# Arsenic-doped crystals: maximum gap near the Fermi level, change in volume per atom and distance to the site's neighbours

For 8 arsenic-doped crystals, the maximum gap near the Fermi level, change in volume per atom and distance to the site's neighbours were calculated with LDA using the unnamed plane-wave code. The results are collected in the following table.

| crystal | crystal structure | defect | max. gap near the Fermi level (eV) | change in volume (%) | mean distance to neighbours (Å) |
|---|---|---|---|---|---|
| Y2O3 | R-3c | As-doped, cell of 30 atoms | 1.865 | 6.399 | 2.9367 |
| SiC | P6_3mc | As-doped, cell of 32 atoms | 2.032 | 0.866 | 1.9241 |
| ZnCdSe2 | P3m1 | As-doped, cell of 36 atoms | 0.626 | -0.349 | 2.4152 |
| Be2Cd2HgTe5 | R3m | As-doped, cell of 30 atoms | 0.377 | -2.018 | 2.5169 |
| Cs2RbTaO8 | I-42m | As-doped, cell of 24 atoms | 1.633 | 5.856 | 1.8349 |
| TaAu3Te2S2 | Cmm2 | As-doped, −0.8% biaxial strain in the (010) plane, cell of 32 atoms | 0.578 | 0.008 | 2.4989 |
| AlGaCu2Se4 | I-4 | As-doped, cell of 32 atoms | 0.556 | -0.001 | 2.3415 |
| ZrGeO4 | F222 | As-doped, +1.5% biaxial strain in the (110) plane, cell of 30 atoms | 1.160 | 5.252 | 2.5602 |

Among the entries, As-doped SiC has the largest maximum gap near the Fermi level, at 2.032 eV, and As-doped Be2Cd2HgTe5 has the smallest maximum gap near the Fermi level, at 0.377 eV. The maximum gap near the Fermi level and the change in volume per atom show a broad tendency to go together. Crystals with a larger maximum gap near the Fermi level mostly also have a larger change in volume per atom. Against this tendency, As-doped SiC has a larger maximum gap near the Fermi level than As-doped Cs2RbTaO8 (2.032 eV and 1.633 eV) but a smaller change in volume per atom (0.866 % and 5.856 %). Separating out the 3 crystals that contain oxygen gives a mean maximum gap near the Fermi level of 1.553 eV for this subset and 0.834 eV for the others.